### Films with (100) faces: work function and density of states near the Fermi level

We calculated work function and density of states near the Fermi level for 13 films with (100) faces. All values come from PBEsol calculations carried out in GPAW.

```
crystal         crystal structure                     film  work function (eV)  DOS within 0.2 eV of the Fermi level (states/eV per atom)
AlBP2(100)                   C2/m                   11.7 Å                5.31                                                      0.217
NiCu(100)                    C2/m                    4.0 Å                5.12                                                      1.156
TiCoNiSi2(100)              I-4m2                    5.4 Å                4.66                                                      1.172
Ga3Co(100)               P4_2/mnm                   12.4 Å                4.54                                                      0.532
Co3Pd(100)                   Imm2                    7.7 Å                4.49                                                      1.096
Al4CuAu(100)                 I422                    6.2 Å                4.48                                                      0.469
TiGa3(100)                      –   8 Å, Ga at the surface                4.43                                                      0.725
La2Sb2PTe(100)                  –    9 Å, P at the surface                4.33                                                      0.619
CeIr2Si2(100)              I4/mmm                    6.1 Å                4.26                                                      1.792
Ta9Ga4Pb2(100)                  –  10 Å, Pb at the surface                4.18                                                      0.608
Ti2Mo2CN(100)                Imm2                    4.2 Å                3.63                                                      0.932
Nb2C(100)                    Pnma                   16.3 Å                3.34                                                      0.549
Zr2CN(100)                 P4/nmm                    4.9 Å                3.18                                                      0.570
```

Of all the entries, AlBP2(100) reaches the largest work function and Zr2CN(100) the smallest, with 5.31 eV and 3.18 eV respectively. The work function and the density of states near the Fermi level vary largely independently of one another across the table. The mean work function is 3.38 eV for the 3 crystals that contain carbon and 4.58 eV for all other entries.